We consider 10 crystals that contain magnesium. Their mean nearest-neighbour distance and minimum direct gap, given in the table, are results of optB88-vdW calculations carried out in VASP 6.6.1. The mean atomic mass is given for reference. It is determined by the formula rather than by the calculations.

\begin{tabular}{lrrrr}
\hline
crystal & structure & mean atomic mass (u) & mean nearest-neighbour distance (Å) & minimum direct gap (eV) \\
\hline
MgAs2O6 & C2/m & 30.02 & 1.75 & 2.4 \\
MgTiO3 & R3c & 24.03 & 1.90 & 3.5 \\
MgGeN2 & Pna2\_1 & 31.24 & 1.94 & 2.6 \\
MgGeO3 & Cmcm & 28.99 & 1.96 & 2.5 \\
MgZn3O4 & P4/mmm & 35.56 & 2.14 & 2.4 \\
MgS & rock salt & 28.18 & 2.60 & 3.8 \\
Mg2Si & antifluorite & 25.56 & 2.75 & 2.0 \\
MgTe & P4\_2/mnm & 75.95 & 2.78 & 2.4 \\
MgCdTe2 & I-42d & 97.98 & 2.81 & 1.4 \\
LiMgBi & half-Heusler & 80.08 & 2.95 & 0.5 \\
\hline
\end{tabular}

The largest mean nearest-neighbour distance in the table belongs to LiMgBi (2.95 Å), the smallest to MgAs2O6 (1.75 Å). On the whole, crystals with a larger minimum direct gap have a smaller mean nearest-neighbour distance. Consider, as a counterexample, MgS and MgAs2O6. The minimum direct gap is 3.8 eV for MgS and 2.4 eV for MgAs2O6, whereas the mean nearest-neighbour distance is 2.60 Å and 1.75 Å, so the mean nearest-neighbour distance of MgS is larger despite its larger minimum direct gap.